Crystals that contain platinum: volume per atom, shear modulus and Debye temperature

Using PBE in VASP, the volume per atom, shear modulus and Debye temperature were calculated for 7 crystals that contain platinum, and the results are tabulated below.

| crystal | volume per atom (Å³) | shear modulus (GPa) | elastic Debye temperature (K) |
|---|---|---|---|
| CuPtSb (half-Heusler) | 19.390 | 5.5 | 90.51 |
| CsRbPtCl6 (F-43m) | 31.274 | 5.4 | 126.69 |
| InAuPdPt (Pmm2) | 17.232 | 39.6 | 213.05 |
| Zr3PtS8 (R-3m) | 22.751 | 22.4 | 263.19 |
| Mn2NiPt (I4/mmm) | 13.914 | 53.9 | 309.85 |
| FeNi2Pt (Pmmm) | 12.483 | 75.8 | 358.13 |
| Ni3Pt (Cu3Au type) | 12.205 | 91.1 | 387.73 |

The largest volume per atom belongs to CsRbPtCl6 and the smallest volume per atom to Ni3Pt. The volume per atom and the shear modulus broadly run in opposite directions: crystals with a larger volume per atom generally have a lower shear modulus. Zr3PtS8 and CuPtSb run against this: Zr3PtS8 has the larger volume per atom (22.751 Å³ against 19.390 Å³), yet its shear modulus is higher, 22.4 GPa against 5.5 GPa. Splitting the table, the 3 crystals that contain nickel give a mean volume per atom of 12.867 Å³, and the rest give 22.662 Å³.

Slightly too large volumes, and hence slightly too low densities, are typical of PBE.